# Results for crystals that contain caesium: mean nearest-neighbour distance and minimum direct gap

For 11 crystals that contain caesium, the mean nearest-neighbour distance and minimum direct gap were calculated with SCAN using GPAW, and the results are collected in the table below.

```
crystal	structure	mean nearest-neighbour distance (Å)	minimum direct gap (eV)
CsI	CsCl type	3.9846	4.57
CsBr	CsCl type	3.7258	5.18
CsTlI2	P-3m1	3.6239	3.32
CsCl	rock salt	3.4774	5.49
CsPbBr3	cubic perovskite	3.2042	1.87
CsSnBr3	cubic perovskite	3.1559	0.67
CsGeBr3	cubic perovskite	2.9997	0.67
Cs2LiBiBr6	Fm-3m	2.9870	3.50
CsKPtF6	F-43m	2.1847	3.46
CsKNiF6	F-43m	2.0522	2.82
Cs2SiF6	Fm-3m	2.0350	8.03
```

No clear trend links the mean nearest-neighbour distance to the minimum direct gap across this set. For the 5 entries that contain bromine, the mean minimum direct gap comes to 2.38 eV. For all other entries it is 4.62 eV.